Here, 12 sheets that contain molybdenum are listed with their ionisation energy, minimum direct gap and electron affinity. Each value was computed with HSE06@PBE in GPAW 26.7.0. The atomic positions and cells were relaxed with rev-vdW-DF2 beforehand.

| crystal | form | ionisation energy (eV) | minimum direct gap (eV) | electron affinity (eV) |
|---|---|---|---|---|
| MoSiH4N2 | single layer | 7.002 | 3.236 | 3.94 |
| MoS2 | single layer | 6.124 | 2.411 | 3.71 |
| MoSnO5 | single layer | 9.508 | 4.741 | 5.23 |
| MoTe2 | turned 180°, Te over Te | 4.966 | 1.638 | 3.46 |
| MoBr2O2 | single layer | 7.616 | 2.440 | 5.29 |
| MoO3 | single layer | 9.568 | 4.148 | 6.33 |
| WMoBr4O4 | single layer | 7.596 | 2.295 | 5.40 |
| WMoTe3Se | 2 layers | 4.677 | 1.617 | 3.30 |
| WMoTe2Se2 | 2 layers | 4.974 | 1.544 | 3.46 |
| WMoSe4 | 2 layers | 5.274 | 1.798 | 3.50 |
| MoSe2 | turned 180°, Se over Mo | 5.299 | 2.069 | 3.61 |
| CdMoTeO6 | 2 layers | 8.944 | 4.655 | 4.45 |

The columns for ionisation energy and minimum direct gap show a trend. The minimum direct gap mostly increases as the ionisation energy increases. One exception can be seen when MoBr2O2 is compared with MoSiH4N2. MoBr2O2 has the higher ionisation energy, 7.616 eV against 7.002 eV. But its minimum direct gap is smaller, 2.440 eV against 3.236 eV. A mean minimum direct gap of 3.656 eV is found for the 5 crystals that contain oxygen. The remaining crystals give a mean of 2.045 eV.